The values in this table were calculated, not taken from elsewhere: change in volume per atom, distance to the site's neighbours and density of states near the Fermi level for 20 point defects in crystals that contain silicon, from PBE runs in VASP.

```
crystal,crystal structure,defect,change in volume (%),mean distance to neighbours (Å),DOS within 0.4 eV of the Fermi level (states/eV per atom)
Ti3TaSi8,Amm2,12.5% Sb,6.93,2.77,0.488
Ti2CoNiSi2,Pmn2_1,25% Hf,2.90,2.78,0.695
NiSi,Pmmn,"25% Zn, +0.75% biaxial strain in the (001) plane",2.88,2.56,0.379
TiTaSi2C4,P3m1,"Pb-doped, cell of 32 atoms",2.20,2.24,0.234
CuSi2P3,P3m1,"Se-doped, cell of 24 atoms",2.15,2.55,0.387
WSiGe,I4mm,"Sb-doped, cell of 27 atoms",2.05,2.76,0.221
TiSi2,Fddd,12.5% Hf,1.93,2.75,0.357
WSi2,I4/mmm,"Hf-doped, cell of 27 atoms",1.84,2.68,0.206
Ni2Pt2Si3Ge,P4mm,"Sb-doped, −2% biaxial strain in the (001) plane, cell of 32 atoms",1.80,2.75,0.350
Ni2PtIrSi4,Pm,"25% Pd, −1% biaxial strain in the (100) plane",1.67,2.64,0.275
ScVSi2S2,P4mm,"Ti-doped, cell of 24 atoms",1.01,2.63,0.411
HfTiSi4,Amm2,12.5% Al,1.01,2.69,0.265
SrAl2Si2,P-3m1,"K-doped, cell of 30 atoms",0.98,3.25,0.169
Ca3LaSi8,P-4m2,12.5% Al,0.76,2.45,0.298
Ti3NiSi4,Pm,12.5% As,0.75,2.61,0.583
NiRuSi4,Cmmm,"Ir-doped, +3% biaxial strain in the (110) plane, cell of 24 atoms",0.34,2.49,0.314
HfTaSi,Fmmm,25% Nb,0.25,3.10,0.538
TiTaW2Si4,Pmm2,12.5% Zn,0.22,2.84,0.517
MoSiC2,P3m1,"Fe-doped, cell of 32 atoms",-1.65,1.91,0.392
Si4GeC3,P-43m,"B-doped, cell of 32 atoms",-3.76,1.93,0.176
```

The distance to the site's neighbours ranged from 1.91 Å for Fe-doped MoSiC2 up to 3.25 Å for K-doped SrAl2Si2. I could not see any clear link between the distance to the site's neighbours and the density of states near the Fermi level in these results. With almost equal distance to the site's neighbours, 2.78 Å for Ti2CoNiSi2 with 25% Hf and 2.76 Å for Sb-doped WSiGe, the two still differed clearly in density of states near the Fermi level, 0.695 states/eV per atom against 0.221 states/eV per atom.